For 13 crystals that contain platinum, the formation energy, mean nearest-neighbour distance and density given below were calculated with PBE+D3(BJ), using VASP. The mean atomic mass is determined by the formula and requires no calculation.

```
crystal,structure,formation energy (eV/atom),mean atomic mass (u),mean nearest-neighbour distance (Å),density (g/cm³)
TiPtS4,P2/m,-0.8475,61.9,2.4056,5.65
PtSeS,P-3m1,-0.4011,102.0,2.4609,9.21
TaNbPt2Se7S,Pm,-0.5438,104.1,2.5025,8.45
Zr2Pt3Se10,P-3m1,-0.7632,103.8,2.5865,7.94
PtTe,R-3m,-0.3159,161.3,2.6049,12.00
PtPI,P3m1,-0.2139,117.7,2.5475,9.27
PtSnTe4,P-3m1,-0.2734,137.4,2.8557,8.43
Pt4Te4Se3S,P3m1,-0.3750,130.0,2.5983,10.11
TiPt3Se2S6,P3m1,-0.6456,82.0,2.4282,7.36
PtMoS4,P-3m1,-0.4060,69.9,2.4156,6.61
PtIrO4,P-3m1,-0.4866,75.2,2.0352,10.46
Hf3PtSe5S3,P3m1,-1.2236,101.8,2.5633,7.54
NiPtTe4,C2/m,-0.3220,127.4,2.6045,9.19
```

In general, the mean nearest-neighbour distance is larger where the mean atomic mass is higher. Although TaNbPt2Se7S has a higher mean atomic mass than Hf3PtSe5S3 (104.1 u and 101.8 u), its mean nearest-neighbour distance of 2.5025 Å is smaller than the 2.5633 Å of Hf3PtSe5S3.